Here we compare elastic constant C44, elastic constant C33 and Poisson's ratio for 15 crystals of space group R-3m that contain carbon. The values come from calculations with SevenNet-0, run in SevenNet 0.13.0. The calculations do not give the mean atomic mass. It follows directly from the formula.

<table>
<tr><th>crystal</th><th>mean atomic mass (u)</th><th>C44 (GPa)</th><th>C33 (GPa)</th><th>Poisson's ratio</th></tr>
<tr><td>HfCrC2</td><td>63.63</td><td>145.8</td><td>343.5</td><td>0.2583</td></tr>
<tr><td>Ta4NbC5</td><td>87.68</td><td>176.4</td><td>426.0</td><td>0.3167</td></tr>
<tr><td>ErTaC2</td><td>93.06</td><td>112.7</td><td>346.5</td><td>0.2800</td></tr>
<tr><td>Hf4C3O</td><td>95.75</td><td>106.5</td><td>344.5</td><td>0.2939</td></tr>
<tr><td>In4C3</td><td>70.76</td><td>42.4</td><td>241.8</td><td>0.3323</td></tr>
<tr><td>ErVC2</td><td>60.56</td><td>82.4</td><td>356.6</td><td>0.3094</td></tr>
<tr><td>CrMoC2</td><td>42.99</td><td>64.3</td><td>234.9</td><td>0.4252</td></tr>
<tr><td>Hf4WC5</td><td>95.79</td><td>159.3</td><td>389.1</td><td>0.3026</td></tr>
<tr><td>ZrAlC2</td><td>35.56</td><td>83.3</td><td>257.8</td><td>0.2606</td></tr>
<tr><td>ZrTaCN</td><td>74.55</td><td>109.9</td><td>400.0</td><td>0.3389</td></tr>
<tr><td>Hf5CN4</td><td>96.05</td><td>122.8</td><td>373.1</td><td>0.3280</td></tr>
<tr><td>Zr2CO</td><td>52.61</td><td>82.6</td><td>270.7</td><td>0.3185</td></tr>
<tr><td>Nb2SiC</td><td>56.48</td><td>82.1</td><td>289.6</td><td>0.3585</td></tr>
<tr><td>Hf6AlC7</td><td>84.43</td><td>139.6</td><td>388.9</td><td>0.2633</td></tr>
<tr><td>HfAlC2</td><td>57.37</td><td>89.8</td><td>339.0</td><td>0.2838</td></tr>
</table>

Look at elastic constant C44 and elastic constant C33 side by side. A higher elastic constant C44 usually comes with a higher elastic constant C33. Not every crystal fits. HfCrC2 has a higher elastic constant C44 than ZrTaCN (145.8 GPa against 109.9 GPa), but a lower elastic constant C33 (343.5 GPa against 400.0 GPa). The highest elastic constant C33 belongs to Ta4NbC5 (426.0 GPa). The lowest elastic constant C33 belongs to CrMoC2 (234.9 GPa).